Band gaps across a set of crystals that contain indium

For 11 crystals that contain indium I calculated the band gaps with PBE, using Quantum ESPRESSO. The results are in the table. All structures had been relaxed with PBEsol first, and the calculations here were done on those. The mean atomic mass was not a result of the calculations but followed from the formula.

| crystal | mean atomic mass (u) | band gap (eV) |
|---|---|---|
| ScInN2 (P4/mmm) | 46.95 | 0.606 |
| AlIn4BN6 (P3m1) | 48.43 | 0.155 |
| GaInAs2 (R3m) | 83.60 | 0.000 |
| InAu (P4/mmm) | 155.89 | 0.000 |
| Ga5In2P7 (R3m) | 56.79 | 1.007 |
| AlIn2N3 (Imm2) | 49.77 | 0.564 |
| Al2InN3 (P-3m1) | 35.13 | 2.571 |
| ScInN2 (Cm) | 46.95 | 0.931 |
| InNi2AuSb (P3m1) | 110.19 | 0.000 |
| Sc5In2N7 (C2/m) | 39.46 | 0.902 |
| AlGaInAs3 (Imm2) | 72.72 | 0.510 |

Crystals with a higher mean atomic mass mostly had a smaller band gap. One exception was Ga5In2P7: its mean atomic mass was higher than that of ScInN2 (P4/mmm) (56.79 u against 46.95 u), yet its band gap was larger (1.007 eV against 0.606 eV). I split the table into the 6 crystals that contain nitrogen and the remainder. The mean band gap was 0.955 eV for the first group and 0.303 eV for the second.